Formation energy and lattice parameter a in crystals of space group R3

Here we collect the formation energy and lattice parameter a of 10 crystals of space group R3. The values come from calculations with SevenNet-l3i5+D3(BJ), run in SevenNet. The mean atomic mass is not a calculated result. It follows from the formula.

```
crystal	formation energy (eV/atom)	mean atomic mass (u)	a (Å)
GaIn3O6	-1.69	51.02	5.4270
NaLiTa2O6	-2.57	48.78	5.3532
NaLiTaNbO6	-2.59	39.98	5.3520
Y2Al3GaIn2O12	-2.60	37.51	5.3164
GaInO3	-1.74	46.51	5.3077
TiZn2PbO6	-1.73	48.18	5.2992
TiZn2SnO6	-1.99	39.33	5.2244
LuAlGa2O6	-2.64	43.74	5.1044
TiZn2GeO6	-1.99	34.73	5.0910
AlGa3O6	-2.20	33.21	4.9685
```

There is a trend between the mean atomic mass and the lattice parameter a. Crystals with a higher mean atomic mass mostly show a larger lattice parameter a. TiZn2PbO6 and NaLiTaNbO6 break the pattern. The mean atomic mass is 48.18 u for TiZn2PbO6 and 39.98 u for NaLiTaNbO6. The lattice parameter a is 5.2992 Å for TiZn2PbO6 and 5.3520 Å for NaLiTaNbO6, so that of TiZn2PbO6 is smaller. LuAlGa2O6 likewise goes against the tendency when set beside Y2Al3GaIn2O12. Its mean atomic mass of 43.74 u exceeds the 37.51 u of Y2Al3GaIn2O12. However, the lattice parameter a of LuAlGa2O6 is smaller: 5.1044 Å, against 5.3164 Å for Y2Al3GaIn2O12.